I ran PBE calculations in CP2K for 19 films that contain scandium, and the table collects the resulting ionisation energy and band gap. Before these calculations, the structures had been relaxed with a different method, PBEsol.

| crystal | crystal structure | film | ionisation energy (eV) | band gap (eV) |
|---|---|---|---|---|
| Sc2TiSiO7(010) | Cm | 13.0 Å | 6.2 | 3.8 |
| YScIn2N4(010) | Cm | 6.6 Å | 4.1 | 0.3 |
| YSc4N5(100) | C2/m | 13.9 Å | 3.8 | 0.3 |
| Sc2Si2O7(110) | C2/m | 15.2 Å | 7.3 | 4.1 |
| ScInSe3(11-20) | P6_3/mmc | 4.3 Å | 5.7 | 1.5 |
| ScInN2(11-20) | R-3m | 6.5 Å | 4.3 | 0.4 |
| Sc3InN4(010) | C2/m | 8.0 Å | 3.8 | 0.5 |
| CuScO2(11-20) | P6_3/mmc | 8.0 Å | 4.2 | 2.1 |
| Sc2Sb2Te5Se(010) | Cm | 8.0 Å | 4.8 | 0.3 |
| Li2ScInO4(100) | I-4m2 | 4.2 Å | 5.4 | 2.5 |
| Y2ScGaN4(11-20) | R3m | 6.6 Å | 3.3 | 1.4 |
| ScN(001) | rock salt | 6.7 Å | 3.5 | 0.1 |
| ScAlN2(11-20) | – | 8 Å, Al at the surface | 3.7 | 0.7 |
| Sc3AlInN5(110) | I4mm | 8.9 Å | 3.9 | 0.9 |
| ScGaN2(001) | Fd-3m | 10.9 Å | 4.3 | 1.3 |
| ScAlO3(001) | Pnma | 9.8 Å | 6.5 | 3.6 |
| YSc3InN5(010) | Imm2 | 6.9 Å | 3.7 | 0.8 |
| LaScO3(001) | Pnma | 8.5 Å | 5.6 | 3.6 |
| Sc2AlGa3N6(10-10) | P31m | 9.9 Å | 4.2 | 2.0 |

- The ionisation energy is highest for Sc2Si2O7(110), with 7.3 eV, and lowest for Y2ScGaN4(11-20), with 3.3 eV.
- On the whole, the band gap rises along with the ionisation energy: where the ionisation energy is higher, the band gap is usually larger too.
- Sc2Sb2Te5Se(010) and Y2ScGaN4(11-20) are a case where the trend breaks. Although Sc2Sb2Te5Se(010) has the higher ionisation energy, at 4.8 eV versus 3.3 eV, its band gap is smaller, at 0.3 eV versus 1.4 eV.
- With ionisation energies of 5.7 eV and 5.6 eV, ScInSe3(11-20) and LaScO3(001) are very close in ionisation energy. Their band gaps, 1.5 eV and 3.6 eV, are not.